Using PBE within VASP 6.6.1, we calculated the volume per atom and formation energy of 12 crystals of space group P6/mmm. The results are collected in the table.

| crystal | volume per atom (Å³) | formation energy (eV/atom) |
|---|---|---|
| Cs2Zn3N2O | 30.6 | 0.022 |
| CaLi10Cd | 22.2 | 0.043 |
| CaAl3Ga6Fe2 | 16.9 | -0.270 |
| DyFe3Ge2 | 15.2 | -0.356 |
| ScFe6Ge6 | 13.7 | -0.287 |
| MgNi6Ge6 | 13.6 | -0.259 |
| ZrMn6Si6 | 12.9 | -0.488 |
| Dy3Ni13B2 | 12.7 | -0.440 |
| InNi6Si6 | 12.7 | -0.264 |
| NdY3Co16B4 | 12.5 | -0.285 |
| TbNi4B | 12.4 | -0.492 |
| HfCo3B2 | 10.2 | -0.587 |

In general, the formation energy is higher where the volume per atom is larger, although the relation is not strict. One departure from the trend concerns DyFe3Ge2 and InNi6Si6: the volume per atom of DyFe3Ge2 is larger (15.2 Å³ versus 12.7 Å³), yet its formation energy (-0.356 eV/atom) is lower than that of InNi6Si6 (-0.264 eV/atom).